### Computed mean nearest-neighbour distance and maximum zone-centre phonon frequency without LO shift for a set of crystals that contain titanium

For each of 9 crystals that contain titanium, we calculated the mean nearest-neighbour distance and maximum zone-centre phonon frequency without LO shift with PBE, using the unnamed code, and the results are collected in the table below.

| crystal | mean nearest-neighbour distance (Å) | max. phonon at Γ, no LO shift (cm⁻¹) |
|---|---|---|
| TiTa2SnO8 (I-42m) | 1.949 | 764.0 |
| TiWO4 (I-4m2) | 1.967 | 608.1 |
| Zr2TiPb3O9 (Amm2) | 2.072 | 749.6 |
| Ti3CN2 (P-3m1) | 2.127 | 641.6 |
| Hf3TiC2N2 (P4mm) | 2.200 | 612.6 |
| TiAlCu2 (P4mm) | 2.566 | 298.8 |
| TiTaSi2 (Pm) | 2.581 | 392.6 |
| TiSi (Cmmm) | 2.641 | 350.7 |
| ZrTiSi2Ge2 (F222) | 2.655 | 371.2 |

The mean nearest-neighbour distance runs against the maximum zone-centre phonon frequency without LO shift here. In most pairs of crystals, the one with the higher maximum zone-centre phonon frequency without LO shift has the smaller mean nearest-neighbour distance. Not every pair follows this pattern. Compare Ti3CN2 and TiWO4: Ti3CN2 has the higher maximum zone-centre phonon frequency without LO shift, 641.6 cm⁻¹ to 608.1 cm⁻¹, and still its mean nearest-neighbour distance, 2.127 Å, is larger than the 1.967 Å of TiWO4. ZrTiSi2Ge2 stands out with the largest mean nearest-neighbour distance in the table (2.655 Å), while the smallest mean nearest-neighbour distance belongs to TiTa2SnO8 (1.949 Å).